# Crystals that contain tungsten, density and volume per atom

The numbers in this table are calculated, not measured: density and volume per atom for 9 crystals that contain tungsten, from PBE runs in VASP 6.6.1. For the mean atomic mass, the formula is all we need, so it isn't a result of the calculations.

```
crystal	structure	density (g/cm³)	mean atomic mass (u)	volume per atom (Å³)
WSi2C3	R-3m	7.4	46	10.3
Al6W	Amm2	4.0	49	20.4
Cu4W	Im-3m	8.0	88	18.1
W2S3	P-3m1	9.6	93	16.0
WS	NiAs type	12.3	108	14.6
WS	Cmcm	9.1	108	19.8
W3Mo	Cmmm	16.8	162	16.0
InW4	Pm-3m	12.7	170	22.2
DyW2	Pmmn	14.9	177	19.7
```

The density of W3Mo is highest in the table at 16.8 g/cm³, while that of Al6W is lowest at 4.0 g/cm³. There is a general tendency for a higher density to come with a higher mean atomic mass. Not every pair follows it. For WSi2C3 the density is 7.4 g/cm³ and for Al6W it is 4.0 g/cm³, but the mean atomic mass of WSi2C3 (46 u) is lower than that of Al6W (49 u). Although the atoms of Al6W are heavier on average than those of WSi2C3, Al6W is the less dense one. Its volume per atom is 20.4 Å³ compared with 10.3 Å³, and that more than makes up for the extra mass.